The table below lists the minimum direct gap, ionisation energy, surface energy and mean nearest-neighbour distance of 11 films that contain silver, calculated with PBE in the unnamed plane-wave code.

| crystal | crystal structure | film | minimum direct gap (eV) | ionisation energy (eV) | surface energy (J/m²) | mean nearest-neighbour distance (Å) |
|---|---|---|---|---|---|---|
| TaAgS3(110) | Cmcm | 9.9 Å | 0.5 | 5.58 | 0.7 | 2.43 |
| InAgSe2(110) | I-42d | 8.8 Å | 1.0 | 5.61 | 0.3 | 2.59 |
| Ag2S(010) | Cmcm | 11.1 Å | 1.4 | 5.52 | 0.1 | 2.42 |
| AgGaS2(110) | I-42d | 6.1 Å | 2.0 | 6.00 | 0.4 | 2.31 |
| AgReO4(001) | I4_1/a | 5.8 Å | 2.5 | 7.47 | 0.1 | 1.87 |
| LaAgSO(100) | P4/nmm | 16.4 Å | 1.1 | 4.01 | 0.8 | 2.47 |
| Cs2YAgF6(110) | Fm-3m | 6.6 Å | 3.2 | 6.01 | 0.2 | 2.35 |
| Li4CuAgSb2(11-20) | R3m | 9.2 Å | 0.3 | 3.50 | 0.4 | 2.66 |
| AlAgTe2(11-20) | R-3m | 8.2 Å | 2.2 | 5.54 | 0.0 | 2.64 |
| LaAgO2(11-20) | P6_3/mmc | 3.8 Å | 2.7 | 4.72 | 0.5 | 2.07 |
| Ag2O3(010) | Fdd2 | 9.7 Å | 0.3 | 6.60 | 1.0 | 1.99 |

The highest ionisation energy here is that of AgReO4(001), 7.47 eV, and the lowest is found for Li4CuAgSb2(11-20), 3.50 eV. If the crystals are compared in pairs, the one with the higher ionisation energy usually has the smaller mean nearest-neighbour distance. InAgSe2(110) and LaAgO2(11-20) go against this tendency. The ionisation energy is higher for InAgSe2(110) (5.61 eV) than for LaAgO2(11-20) (4.72 eV), whereas the mean nearest-neighbour distance of InAgSe2(110), 2.59 Å, is larger than that of LaAgO2(11-20), 2.07 Å. Comparing AlAgTe2(11-20) with LaAgSO(100) gives another counter-example: the ionisation energy of AlAgTe2(11-20) is 5.54 eV and that of LaAgSO(100) is 4.01 eV, so AlAgTe2(11-20) has the higher ionisation energy, but its mean nearest-neighbour distance is larger, at 2.64 Å against 2.47 Å.